## Calculated net spin moment per atom, work function and density of states near the Fermi level for films with (111) faces

Below are the net spin moment per atom, work function and density of states near the Fermi level of 19 films with (111) faces. All values were calculated with PBE using GPAW.

| crystal | crystal structure | film | net moment per atom (μB) | work function (eV) | DOS within 0.2 eV of the Fermi level (states/eV per atom) |
|---|---|---|---|---|---|
| Ni3Ag2(111) | – | 10 Å, Ag at the surface | 0.342 | 4.80 | 1.177 |
| VNi2Cu3(111) | – | 13 Å, V at the surface | 0.350 | 4.08 | 0.816 |
| Ni2Pd(111) | – | 12 Å, Pd at the surface | 0.492 | 5.18 | 1.457 |
| MnBe3B2(111) | – | 11 Å, Mn at the surface | 0.495 | 3.83 | 0.543 |
| Ni3Pt(111) | Cu3Au type | 4.2 Å | 0.653 | 5.18 | 1.790 |
| CoRu(111) | – | 8 Å, Ru at the surface | 0.741 | 5.20 | 1.675 |
| Co3Ru2(111) | – | 10 Å, Ru at the surface | 0.797 | 5.20 | 1.400 |
| VAg3(111) | Cu3Au type | 4.8 Å | 0.883 | 4.31 | 1.116 |
| Fe3Pt2Os3(111) | – | 9 Å, Os at the surface | 0.923 | 5.45 | 1.071 |
| Co3Cu2(111) | – | 10 Å, Cu at the surface | 0.958 | 4.99 | 0.824 |
| MnNi6Pt(111) | – | 8 Å, Mn at the surface | 1.014 | 4.93 | 1.272 |
| Co5Pt2(111) | – | 14 Å, Pt at the surface | 1.276 | 5.24 | 1.033 |
| FeNi2(111) | – | 12 Å, Fe at the surface | 1.295 | 5.07 | 1.437 |
| Co5Rh2(111) | – | 14 Å, Rh at the surface | 1.330 | 5.16 | 1.250 |
| Co5Ni2(111) | – | 14 Å, Ni at the surface | 1.373 | 4.89 | 1.224 |
| Fe3Ni3Pt2(111) | – | 9 Å, Ni at the surface | 1.458 | 4.95 | 0.987 |
| Co(111) | fcc | 14.2 Å | 1.661 | 5.01 | 1.097 |
| Fe4Ag(111) | – | 8 Å, Ag at the surface | 2.019 | 4.17 | 0.821 |
| Fe3Ni(111) | Cu3Au type | 6.2 Å | 2.190 | 4.82 | 1.308 |

None of the other crystals reaches the net spin moment per atom of Fe3Ni(111), which is 2.190 μB, and none goes below that of Ni3Ag2(111), which is 0.342 μB. Across these crystals, the density of states near the Fermi level does not follow the net spin moment per atom in any obvious direction.

Splitting the table, we find a mean net spin moment per atom of 1.577 μB for the 5 crystals that contain iron and 0.883 μB for the others. Compare Ni2Pd(111) and MnBe3B2(111). Their net spin moment per atom values, 0.492 μB and 0.495 μB, are nearly equal, whereas their density of states near the Fermi level values, 1.457 states/eV per atom and 0.543 states/eV per atom, are clearly apart.